For 7 crystals that contain nickel, we calculated the density of states near the Fermi level and density with PBEsol, using VASP 6.6.1. The results are given below.

```
crystal     structure  DOS within 0.2 eV of the Fermi level (states/eV per atom)  density (g/cm³)
Al4NiCu3       P4/mmm                                                        0.2             5.90
Al4Ni3Cu         R-3m                                                        0.3             6.02
NiPdSi2          P4mm                                                        0.3             7.24
Ti4Co4NiRu     P4/mmm                                                        1.0             7.87
Fe7Ni            Pmmm                                                        1.2             8.50
NiCu2Ag        P2_1/m                                                        0.5             9.73
Co5NiIr2         C2/m                                                        1.3            13.35
```

Where the density is higher, the density of states near the Fermi level is usually higher too. NiCu2Ag departs from this trend. Its density is higher than that of Ti4Co4NiRu (9.73 g/cm³ against 7.87 g/cm³), yet its density of states near the Fermi level is lower (0.5 states/eV per atom against 1.0 states/eV per atom). The highest density in the set belongs to Co5NiIr2, at 13.35 g/cm³, while Al4NiCu3 has the lowest density, at 5.90 g/cm³.